The formation energy, Young's modulus and maximum zone-centre phonon frequency without LO shift of crystals of space group P2_1

The table below lists the formation energy, Young's modulus and maximum zone-centre phonon frequency without LO shift of 9 crystals of space group P2_1. All values were calculated with MACE-MPA-0 in MACE.

```
crystal   formation energy (eV/atom)  Young's modulus (GPa)  max. phonon at Γ, no LO shift (cm⁻¹)
LuTaO4                        -3.419                    236                                   776
NbAlO4                        -2.810                    213                                   798
NbMnSi2                       -0.402                    184                                   400
CoPdSiGe                      -0.331                    120                                   384
Ru2SiSn                       -0.301                    205                                   355
MnMoGe2                       -0.164                    150                                   241
GaOs2P                        -0.095                    180                                   366
Ru2SiC                         0.097                    171                                   515
CrAlFeSb                       0.106                     98                                   291
```

The formation energy and the Young's modulus tend to move in opposite directions: where the formation energy is higher, the Young's modulus is mostly lower. GaOs2P and CoPdSiGe go against this. With -0.095 eV/atom, GaOs2P has the higher formation energy (for CoPdSiGe it is -0.331 eV/atom), but the Young's modulus of GaOs2P, 180 GPa, is higher than that of CoPdSiGe, 120 GPa. The highest formation energy belongs to CrAlFeSb (0.106 eV/atom), and the lowest to LuTaO4 (-3.419 eV/atom).